The table lists the change in volume per atom and distance to the site's neighbours of 18 point defects in crystals that contain germanium, calculated with SevenNet-l3i5 in SevenNet 0.13.0.

```json
[
  {"crystal": "SiGe", "crystal structure": "P3m1", "defect": "4.17% B", "change in volume (%)": -1.8, "mean distance to neighbours (Å)": 2.11},
  {"crystal": "Ge2TeS", "crystal structure": "Pm", "defect": "Al-doped, cell of 32 atoms", "change in volume (%)": -1.6, "mean distance to neighbours (Å)": 2.31},
  {"crystal": "GeSn", "crystal structure": "P3m1", "defect": "Mn-doped, cell of 32 atoms", "change in volume (%)": -1.6, "mean distance to neighbours (Å)": 2.49},
  {"crystal": "BeCdGe2As4", "crystal structure": "I-4", "defect": "Si-doped, cell of 40 atoms", "change in volume (%)": -0.5, "mean distance to neighbours (Å)": 2.42},
  {"crystal": "Sc2ZnGeO6", "crystal structure": "R3", "defect": "2.38% F", "change in volume (%)": -0.3, "mean distance to neighbours (Å)": 2.29},
  {"crystal": "Ni2SiGe", "crystal structure": "P2_1/m", "defect": "6.25% Co", "change in volume (%)": -0.2, "mean distance to neighbours (Å)": 2.53},
  {"crystal": "MgGeN2", "crystal structure": "P3m1", "defect": "11.1% Ga, +1.6% biaxial strain in the (0001) plane", "change in volume (%)": -0.1, "mean distance to neighbours (Å)": 1.86},
  {"crystal": "BeCu2GeSe4", "crystal structure": "I-42m", "defect": "As-doped, cell of 32 atoms", "change in volume (%)": -0.1, "mean distance to neighbours (Å)": 2.37},
  {"crystal": "Ge2Sn", "crystal structure": "P3m1", "defect": "Sb-doped, cell of 24 atoms", "change in volume (%)": 0.4, "mean distance to neighbours (Å)": 2.66},
  {"crystal": "Si3Ge", "crystal structure": "P3m1", "defect": "2.78% Ga", "change in volume (%)": 0.5, "mean distance to neighbours (Å)": 2.43},
  {"crystal": "Ca2GeO4", "crystal structure": "P2_1/c", "defect": "N-doped, cell of 28 atoms", "change in volume (%)": 0.6, "mean distance to neighbours (Å)": 1.85},
  {"crystal": "SiGeSn2", "crystal structure": "P3m1", "defect": "As-doped, cell of 32 atoms", "change in volume (%)": 0.6, "mean distance to neighbours (Å)": 2.73},
  {"crystal": "SiGe2Sn", "crystal structure": "I-42d", "defect": "Sb-doped, cell of 32 atoms", "change in volume (%)": 1.5, "mean distance to neighbours (Å)": 2.72},
  {"crystal": "SiGe3", "crystal structure": "R3m", "defect": "Sb-doped, cell of 28 atoms", "change in volume (%)": 1.6, "mean distance to neighbours (Å)": 2.65},
  {"crystal": "Si3Ge3N8", "crystal structure": "P-6", "defect": "6.25% C", "change in volume (%)": 1.6, "mean distance to neighbours (Å)": 1.80},
  {"crystal": "Si3GeO8", "crystal structure": "Cmmm", "defect": "12.5% N", "change in volume (%)": 2.2, "mean distance to neighbours (Å)": 1.82},
  {"crystal": "TiGeO4", "crystal structure": "I4_1/a", "defect": "Zr-doped, cell of 24 atoms", "change in volume (%)": 2.3, "mean distance to neighbours (Å)": 2.22},
  {"crystal": "GeO2", "crystal structure": "P3_221", "defect": "16.7% Al", "change in volume (%)": 2.3, "mean distance to neighbours (Å)": 1.76}
]
```

The distance to the site's neighbours and the change in volume per atom show no systematic relation here. As-doped SiGeSn2 has the largest distance to the site's neighbours of all entries, 2.73 Å, while GeO2 with 16.7% Al has the smallest distance to the site's neighbours, 1.76 Å.